Computed mean nearest-neighbour distance and density of states near the Fermi level for crystals that contain molybdenum

Listed below are 12 crystals that contain molybdenum together with their mean nearest-neighbour distance and density of states near the Fermi level. These values were obtained from calculations with r2SCAN performed in the unnamed code. Values of the mean atomic mass were taken from the chemical formula and did not come from the calculations.

```
crystal	mean nearest-neighbour distance (Å)	mean atomic mass (u)	DOS within 0.2 eV of the Fermi level (states/eV per atom)
TiTaIrMo (F-43m)	2.7306	129.25	0.25
TiMo8 (I4/mmm)	2.7096	90.61	0.49
CuPtMo2 (Pmm2)	2.6651	112.63	0.55
Ru2Mo (C2/m)	2.6268	99.36	0.79
CuRhMo2 (P4mm)	2.6191	89.59	1.17
MoSiGe (P4/nmm)	2.5939	65.55	0.09
Ti2VMoSi4 (Pmm2)	2.5667	44.37	0.54
Cu5RhMo2 (Amm2)	2.5463	76.57	0.72
Ru3MoSi2 (P4/mmm)	2.5177	75.89	0.35
HfTi2MoN4 (Pmm2)	2.1453	53.28	0.48
HfTi2MoN4 (I-4m2)	2.1199	53.28	0.57
TiMo3N2 (Imm2)	2.0879	60.62	0.34
```

The highest density of states near the Fermi level in the table was found for CuRhMo2 (1.17 states/eV per atom), the lowest for MoSiGe (0.09 states/eV per atom). Ordering the crystals by density of states near the Fermi level did not bring their mean atomic mass into any evident pattern. A similar density of states near the Fermi level did not imply a similar mean atomic mass: CuPtMo2 and Ti2VMoSi4, with 0.55 states/eV per atom and 0.54 states/eV per atom, had a mean atomic mass of 112.63 u and 44.37 u respectively.